The band gap, effective hole mass and effective electron mass given below for 18 crystals of two elements come from calculations with PW91 in FLEUR. The geometries used here come from earlier relaxations with PBEsol.

| crystal | band gap (eV) | hole mass (mₑ) | electron mass (mₑ) |
|---|---|---|---|
| GaP (wurtzite) | 1.37 | 0.264 | 0.18 |
| GaP (zinc blende) | 1.58 | 0.210 | 0.32 |
| AlP (zinc blende) | 1.60 | 0.354 | 0.33 |
| CuCl (wurtzite) | 0.71 | 0.914 | 0.23 |
| CuI (wurtzite) | 1.31 | 0.463 | 0.15 |
| NaCl (rock salt) | 5.18 | 1.305 | 0.40 |
| Al2O3 (C2/m) | 4.66 | 4.254 | 0.38 |
| BeTe (zinc blende) | 1.98 | 0.282 | 0.36 |
| KCl (rock salt) | 5.28 | 1.650 | 0.45 |
| SrS (rock salt) | 2.43 | 0.522 | 0.41 |
| CsI (rock salt) | 4.07 | 1.181 | 0.34 |
| SnC (P6_3mc) | 0.88 | 0.219 | 0.09 |
| SnC (zinc blende) | 0.78 | 0.175 | 0.08 |
| GaAs (zinc blende) | 0.43 | 0.067 | 0.03 |
| AlSb (zinc blende) | 1.23 | 0.179 | 0.31 |
| PbTe (rock salt) | 0.71 | 0.102 | 0.13 |
| RbCl (rock salt) | 5.08 | 1.708 | 0.43 |
| CsF (rock salt) | 5.63 | 1.842 | 0.41 |

At one end of the range sits Al2O3, whose effective hole mass is 4.254 mₑ, and at the other end sits GaAs, with 0.067 mₑ. As a rule, though not in every case, the crystals with a larger effective hole mass are also those with a larger band gap. CuCl and GaP (zinc blende) run against this tendency. Although the effective hole mass of CuCl is larger, 0.914 mₑ as against 0.210 mₑ, its band gap (0.71 eV) is smaller than that of GaP (zinc blende) (1.58 eV).